Poisson's ratio, longitudinal speed of sound, transverse speed of sound and shear modulus of crystals of space group Pm-3m that contain sulfur

The Poisson's ratio, longitudinal speed of sound, transverse speed of sound and shear modulus in the following table were computed in UPET with PET-OMat-S, for 8 crystals of space group Pm-3m that contain sulfur.

```
crystal	Poisson's ratio	longitudinal speed of sound (km/s)	transverse speed of sound (km/s)	shear modulus (GPa)
K8SeS3	0.281	3.84	2.119	8.49
Na8SeS3	0.239	4.51	2.644	14.24
Li8Te3S	0.241	4.21	2.462	18.80
Pb4Se3S	0.283	3.17	1.744	23.67
Li8Se3S	0.197	5.08	3.118	25.13
Li8TeS3	0.188	5.51	3.418	26.17
MgSn3S4	0.294	4.69	2.531	28.69
Li8SeS3	0.189	6.25	3.871	29.80
```

Li8SeS3 has the highest shear modulus in the table, 29.80 GPa, and K8SeS3 the lowest, 8.49 GPa. On the whole, the shear modulus tends to be higher where the longitudinal speed of sound is higher. Na8SeS3 and Pb4Se3S go against this. The longitudinal speed of sound of Na8SeS3 is higher (4.51 km/s against 3.17 km/s), but its shear modulus is lower than that of Pb4Se3S (14.24 GPa against 23.67 GPa).